This table gives calculated values of the elastic constant C12 and shear modulus for 17 crystals that contain gallium, with every calculation done in MACE at the MACE-MPA-0 level.

| crystal | structure | C12 (GPa) | shear modulus (GPa) |
|---|---|---|---|
| MgGa6Ir6 | P6/mmm | 143 | 30 |
| ZnGaCuIr | I-4m2 | 125 | 50 |
| Ga3InSb4 | P3m1 | 34 | 24 |
| Ca2GaAuO4 | P4/mmm | 158 | 33 |
| MgGaCu2 | I-4m2 | 88 | 24 |
| Li4GaAu2Pb | R3m | 32 | 21 |
| GaInBi2O6 | R3 | 124 | 42 |
| AlGa2InSb4 | R3m | 31 | 23 |
| LiGa2Ag | Heusler | 53 | 9 |
| GaB3Sb4 | P-43m | 70 | 38 |
| Ga2Fe | P4/mmm | 52 | 43 |
| Ga4InSb4P | I-4 | 32 | 26 |
| Ga2Fe3Co3Ir2 | P4mm | 163 | 89 |
| GaIn6As7 | R3 | 39 | 22 |
| Mn3GaFe3Ge | P4mm | 82 | 53 |
| GaIn6P7 | R3 | 50 | 30 |
| AlGaO3 | R32 | 166 | 117 |

At 117 GPa, the shear modulus of AlGaO3 is the highest in the table, whereas LiGa2Ag has the lowest shear modulus, with 9 GPa. There is a tendency in the table for a higher shear modulus to go together with a higher elastic constant C12, even if not every crystal fits it.

An example that breaks the trend is Ga4InSb4P, whose shear modulus of 26 GPa is higher than the 9 GPa of LiGa2Ag, but whose elastic constant C12 of 32 GPa is lower than the 53 GPa of LiGa2Ag. Taking only the 3 crystals that contain oxygen, the mean shear modulus is 64 GPa, while for the remaining crystals it is 34 GPa.